This page collects calculated values of gap between filled and empty levels, distance to the site's neighbours and change in volume per atom for 8 point defects in crystals that contain nitrogen. All calculations were carried out in the unnamed code with PBEsol.

| crystal | crystal structure | defect | gap between filled and empty levels (eV) | mean distance to neighbours (Å) | change in volume (%) |
|---|---|---|---|---|---|
| Zn3N2 | Ia-3 | C-doped, cell of 40 atoms | 0.000 | 2.067 | 0.2 |
| Li2MnN2 | P-3m1 | 6.25% C | 0.028 | 1.987 | 0.5 |
| In5As2P2N | R3m | 12.5% Se | 0.000 | 2.703 | 1.2 |
| Mg2InSbN4 | Pmn2_1 | Au-doped, cell of 32 atoms | 0.000 | 2.268 | 1.2 |
| Ga2In2As3N | Pm | 12.5% Sn | 0.000 | 2.617 | 1.7 |
| CuPN2 | I-42d | 6.25% Mo | 0.531 | 1.916 | 1.7 |
| GaN | zinc blende | Bi-doped, cell of 54 atoms | 0.233 | 2.249 | 2.6 |
| Si2N2O | Cmc2_1 | 25% Ru | 0.733 | 1.915 | 6.3 |

Crystals with a larger distance to the site's neighbours tend to have a smaller gap between filled and empty levels, although the trend is not without exceptions. One departure concerns Bi-doped GaN and C-doped Zn3N2. The distance to the site's neighbours is 2.249 Å for Bi-doped GaN and 2.067 Å for C-doped Zn3N2, while the gap between filled and empty levels is 0.233 eV and 0.000 eV respectively, so the gap between filled and empty levels of Bi-doped GaN is larger despite the larger distance to the site's neighbours. The 3 crystals that contain indium have a mean gap between filled and empty levels of 0.000 eV, compared with 0.305 eV for the others.